Films with (11-20) faces: band gap, ionisation energy and electron affinity

Below are the band gap, ionisation energy and electron affinity of 13 films with (11-20) faces. They come from PBE calculations in SIESTA. Before these calculations, all structures had been relaxed with LDA.

```
crystal            crystal structure   film  band gap (eV)  ionisation energy (eV)  electron affinity (eV)
Ga2AsP(11-20)                    R3m  9.7 Å           0.83                     5.0                   4.131
InGaZnO4(11-20)                  R3m  4.9 Å           1.26                     5.6                   4.353
AlInSbAs(11-20)                 P3m1  4.3 Å           1.63                     5.1                   3.494
Ge3C(11-20)                      R3m  3.6 Å           0.50                     4.5                   4.003
AlIn4As2P3(11-20)                R3m  6.2 Å           0.53                     5.0                   4.522
AlGa4As3P2(11-20)                R3m  5.9 Å           0.27                     5.1                   4.845
Al3BAs4(11-20)                   R3m  3.8 Å           1.55                     5.2                   3.664
ZnCdSe2(11-20)                  P3m1  4.1 Å           2.83                     6.0                   3.163
Zr2HfS6(11-20)                 P-3m1  9.3 Å           0.49                     5.1                   4.585
ScAlO3(11-20)                    R3c  5.0 Å           4.06                     6.4                   2.344
GaAlSb2(11-20)                   R3m  8.6 Å           0.68                     4.5                   3.866
Y3C2Br(11-20)                  P-3m1  7.2 Å           0.62                     2.0                   1.399
LaYO3(11-20)                   P-3m1  5.6 Å           2.78                     3.5                   0.750
```

For electron affinity, AlGa4As3P2(11-20) stands at the top with 4.845 eV. LaYO3(11-20) stands at the bottom with 0.750 eV. In most cases, a larger band gap goes with a smaller electron affinity. An exception is Al3BAs4(11-20). Its band gap of 1.55 eV is larger than the 0.62 eV of Y3C2Br(11-20). Its electron affinity of 3.664 eV is larger than the 1.399 eV of Y3C2Br(11-20). Another exception involves InGaZnO4(11-20) and Ge3C(11-20). InGaZnO4(11-20) has the larger band gap, with 1.26 eV compared with 0.50 eV for Ge3C(11-20). Even so, its electron affinity of 4.353 eV is larger than the 4.003 eV of Ge3C(11-20).